Work function and density of states near the Fermi level across films with (110) faces

For 13 films with (110) faces I calculated the work function and density of states near the Fermi level with LDA, using VASP, and collected the results below. All structures come from an earlier relaxation with r2SCAN.

```
crystal        crystal structure    film  work function (eV)  DOS within 0.2 eV of the Fermi level (states/eV per atom)
LiSc2Pt(110)             Heusler   6.9 Å                 3.6                                                        1.2
TaNb2CN2(110)               I4mm   4.4 Å                 3.8                                                        0.5
In2Ir(110)          antifluorite   4.5 Å                 4.5                                                        0.6
TiAlCoCu(110)               Pmm2   8.7 Å                 4.6                                                        1.0
NbMo(110)              CsCl type   9.0 Å                 4.7                                                        0.9
Mg2TaPt3(110)             P4/mmm   8.1 Å                 4.7                                                        0.6
Ag8Au(110)                I4/mmm  18.2 Å                 4.7                                                        0.3
Ru(110)                      fcc  16.0 Å                 4.7                                                        1.2
Ni3Sn4(110)                 C2/m   7.6 Å                 4.7                                                        0.7
GaFe(110)              CsCl type   8.1 Å                 4.8                                                        1.1
MoAs2(110)                  C2/m  12.1 Å                 5.0                                                        0.6
MnPt(110)                 P4/mmm  10.1 Å                 5.1                                                        0.7
PdPt2(110)                I4/mmm   5.9 Å                 5.8                                                        2.1
```

Density of states near the Fermi level and work function show no clear connection in this set of crystals. The largest work function belongs to PdPt2(110) (5.8 eV), the smallest to LiSc2Pt(110) (3.6 eV).